For 8 crystals of space group P3m1 that contain carbon, the density and lattice parameter a given here come from PET-MAD-S 1.6+D3(BJ) calculations run in UPET. Values of mean atomic mass come from the chemical formula rather than from the calculations.

| crystal | density (g/cm³) | mean atomic mass (u) | a (Å) |
|---|---|---|---|
| Si3PbC4 | 5.8 | 42.44 | 3.22 |
| SnC | 6.8 | 65.36 | 3.56 |
| Si3GeC4 | 4.0 | 25.62 | 3.11 |
| TiSi3C4 | 3.4 | 22.52 | 3.12 |
| Si4GeC5 | 3.9 | 24.50 | 3.10 |
| Si2Ge2SnC | 4.8 | 55.36 | 3.78 |
| BaCd2SeC | 6.4 | 90.63 | 4.18 |
| Si3SnC4 | 4.5 | 31.38 | 3.20 |

The lattice parameter a tends to follow the mean atomic mass: a higher mean atomic mass usually comes with a larger lattice parameter a. SnC and Si2Ge2SnC go against this tendency: SnC has the higher mean atomic mass (65.36 u against 55.36 u), yet its lattice parameter a is smaller (3.56 Å against 3.78 Å). The lattice parameter a of BaCd2SeC, 4.18 Å, is the largest lattice parameter a listed, while that of Si4GeC5, 3.10 Å, is the smallest lattice parameter a. Along Si3GeC4 3.11 Å, Si3SnC4 3.20 Å, Si3PbC4 3.22 Å, where only one element changes down its group, the lattice parameter a rises at each step.